For 10 point defects in crystals that contain iridium, the density of states near the Fermi level and substitution energy given here were obtained from calculations with PBEsol, performed in the unnamed code.

```
crystal	crystal structure	defect	DOS within 0.4 eV of the Fermi level (states/eV per atom)	substitution energy (eV)
Ir	fcc	Cr-doped, cell of 27 atoms	0.85	-1.08
VIr3	I4/mmm	Ag-doped, cell of 32 atoms	0.77	1.51
TiIr3	Cu3Au type	Ta-doped, cell of 32 atoms	0.68	0.09
Ir3W	P6_3/mmc	Pt-doped, cell of 24 atoms	0.59	0.39
Sc4Ir7Si6	Im-3m	Ti-doped, cell of 34 atoms	0.44	0.74
IrO2	P4_2/mnm	Nb-doped, cell of 24 atoms	0.41	-5.20
Ba2IrO4	I4/mmm	In-doped, cell of 35 atoms	0.41	-2.81
TiIrO4	Cmmm	Rh-doped, cell of 24 atoms	0.36	-0.22
Ni3IrSi3Ge	Pm	Ga-doped, cell of 32 atoms	0.29	0.35
BaIn9Ir2	P6/mmm	Ru-doped, cell of 24 atoms	0.25	0.22
```

- The values given here reveal no systematic dependence of the substitution energy on the density of states near the Fermi level.
- The values of the substitution energy span the interval between -5.20 eV, found for Nb-doped IrO2, and 1.51 eV, found for Ag-doped VIr3.
- A comparison of averages gives a mean substitution energy of -2.74 eV for the 3 crystals that contain oxygen, against 0.32 eV for all other entries.

The defects are neutral, and their energies correspond to the exchange of atoms with the elements in their pure form.